Calculated values of the band gaps for 8 crystals of space group P6_3/mmc that contain sulfur are collected in the table. The calculations used LDA in GPAW. Before these calculations, the structures had been relaxed with another method, PBEsol. The mean atomic mass follows from the chemical formula alone and did not need any calculation.

| crystal | band gap (eV) | mean atomic mass (u) |
|---|---|---|
| CsLuS2 | 1.83 | 93.00 |
| KLiS2 | 1.49 | 27.54 |
| NaS | 1.11 | 27.52 |
| AlInS3 | 0.98 | 47.60 |
| Zr2SN2 | 0.53 | 48.50 |
| Ti2CS | 0.00 | 34.95 |
| BaMnS3 | 0.00 | 57.69 |
| BaVS3 | 0.00 | 56.89 |

The band gap and the mean atomic mass show no clear relation in this table.